Formation energy, band gap and mean nearest-neighbour distance for a set of crystals that contain thallium

The table lists the formation energy, band gap and mean nearest-neighbour distance of 10 crystals that contain thallium. All values were calculated with r2SCAN+rVV10 in VASP.

```
crystal,structure,formation energy (eV/atom),band gap (eV),mean nearest-neighbour distance (Å)
TlAgSe2,I-4m2,-0.026,0.0,2.7336
TlAgTe2,I-4m2,-0.042,0.0,2.9754
TlGeTe3,P-31m,-0.079,0.0,2.6572
HfTlIrRu,F-43m,-0.377,0.0,2.8020
Tl3AsSeS2,Cm,-0.409,1.1,2.6031
TlCu7O4,P2/m,-0.514,0.5,1.9002
NaTlSe2,R-3m,-0.661,0.4,2.8871
TlI,rock salt,-0.906,2.3,3.4840
TlCl,Cmcm,-1.190,2.6,2.9731
NaTlO2,R-3m,-1.305,1.0,2.3346
```

The formation energy ranged from −1.305 eV/atom for NaTlO2 to −0.026 eV/atom for TlAgSe2. A higher formation energy tended to go with a smaller band gap in this table.

Tl3AsSeS2 and NaTlSe2 did not fit this. The formation energy of Tl3AsSeS2 was higher (−0.409 eV/atom against −0.661 eV/atom), but its band gap, 1.1 eV, was larger than the 0.4 eV of NaTlSe2. Likewise, TlI had a higher formation energy than NaTlO2, −0.906 eV/atom compared with −1.305 eV/atom. Its band gap, at 2.3 eV, was nevertheless larger than the 1.0 eV recorded for NaTlO2.